## Calculated lattice parameter a, density, Fermi velocity and density of states near the Fermi level of crystals of the CsCl type

For 8 crystals of the CsCl type, the lattice parameter a, density, Fermi velocity and density of states near the Fermi level were calculated with rVV10 using VASP, and the results are given in the table.

```
crystal  a (Å)  density (g/cm³)  mean Fermi velocity (×10⁵ m/s)  DOS within 0.2 eV of the Fermi level (states/eV per atom)
MgSc     3.579            2.510                            3.07                                                        1.2
AlCo     2.859            6.103                            2.79                                                        0.4
YZn      3.584            5.563                            2.94                                                        1.2
NbV      3.182            7.412                            4.00                                                        1.9
PtSi     3.114           12.273                            8.52                                                        0.4
NbRu     3.198            9.852                            3.06                                                        1.7
NbW      3.264           13.220                            7.29                                                        0.7
TaNb     3.339           12.211                            5.37                                                        1.5
```

The density is highest for NbW (13.220 g/cm³) and lowest for MgSc (2.510 g/cm³). Crystals with a higher Fermi velocity tend to have a higher density as well. An exception to this tendency is provided by MgSc and AlCo: MgSc has the higher Fermi velocity of the two (3.07 ×10⁵ m/s against 2.79 ×10⁵ m/s), yet its density (2.510 g/cm³) is lower than that of AlCo (6.103 g/cm³). A similar Fermi velocity does not imply a similar density, as shown by MgSc (3.07 ×10⁵ m/s, 2.510 g/cm³) and NbRu (3.06 ×10⁵ m/s, 9.852 g/cm³). Averaged over the 4 crystals that contain niobium, the density is 10.674 g/cm³. For the other crystals, the average is 6.612 g/cm³.